For 14 crystals of space group I4/m we calculated band gaps with HSE06@PBE, using GPAW 26.7.0, and collected the results in the table. Structural relaxation was done beforehand, with r2SCAN. The column for mean atomic mass is taken from the formula, not from the calculations.

```
crystal    band gap (eV)  mean atomic mass (u)
Ca2TaInO6            5.7                  47.2
Ca2NbBiO6            3.4                  47.8
Sr2ZrSnO6            6.0                  48.1
Sr2CaWO6             4.9                  49.5
Sr2TaInO6            6.1                  56.7
Sr2HfSnO6            5.9                  56.8
Sr2NbBiO6            3.5                  57.3
Ba2CaWO6             4.7                  59.5
YIn4N5               1.3                  61.8
Ba2NbBiO6            3.6                  67.3
Ba2WPbO6             3.3                  76.2
TaInPb2O6            3.4                  80.6
NbPb2BiO6            2.2                  81.2
Ga2Te5               1.6                 111.1
```

For the band gap, the two ends of the table are YIn4N5 at 1.3 eV and Sr2TaInO6 at 6.1 eV. There is a tendency for the mean atomic mass to be lower in crystals whose band gap is larger. Sr2HfSnO6 and Ca2NbBiO6 go against this. The band gap is 5.9 eV for Sr2HfSnO6 and 3.4 eV for Ca2NbBiO6, while the mean atomic mass is 56.8 u for Sr2HfSnO6 and 47.8 u for Ca2NbBiO6, so Sr2HfSnO6 has the higher mean atomic mass despite its larger band gap.